The table below lists the band gap and formation energy of 14 crystals that contain hydrogen, calculated with r2SCAN+rVV10 in VASP. Unlike the other columns, the mean atomic mass comes from the chemical formula, not from the calculations.

```
crystal       structure  band gap (eV)  formation energy (eV/atom)  mean atomic mass (u)
SnPbH4           P4/nmm          0.000                       0.405                 54.99
Cs2CaH2Cl2       P4/mmm          4.223                      -1.492                 54.12
SiHCl2           P2_1/c          4.980                      -0.902                 25.00
GeH2         P2_12_12_1          1.254                       0.385                 24.88
ZnGe2H6          P2_1/c          2.719                       0.175                 24.08
Na2CaH2Cl2       P4/mmm          3.125                      -1.289                 22.71
HCCl2            P2_1/c          5.536                      -0.349                 20.98
NiH2O2             P3m1          2.161                      -0.890                 18.54
HS          zinc blende          0.000                       0.845                 16.53
HS             wurtzite          0.000                       0.287                 16.53
PdP6H12O4          C2/m          0.000                      -0.486                 16.02
SiH               P-3m1          2.225                       0.046                 14.55
LiHF2              R-3m          9.120                      -2.505                 11.49
ZnH6C2           P2_1/c          4.594                      -0.070                 10.61
```

Crystals with a higher formation energy mostly have a smaller band gap. An exception is ZnGe2H6: its formation energy is higher than that of PdP6H12O4 (0.175 eV/atom against -0.486 eV/atom), yet its band gap is larger (2.719 eV against 0.000 eV). Mean formation energy: -1.008 eV/atom for the 4 crystals that contain chlorine, -0.181 eV/atom for all others. The formation energy ranges from -2.505 eV/atom for LiHF2 up to 0.845 eV/atom for HS (zinc blende).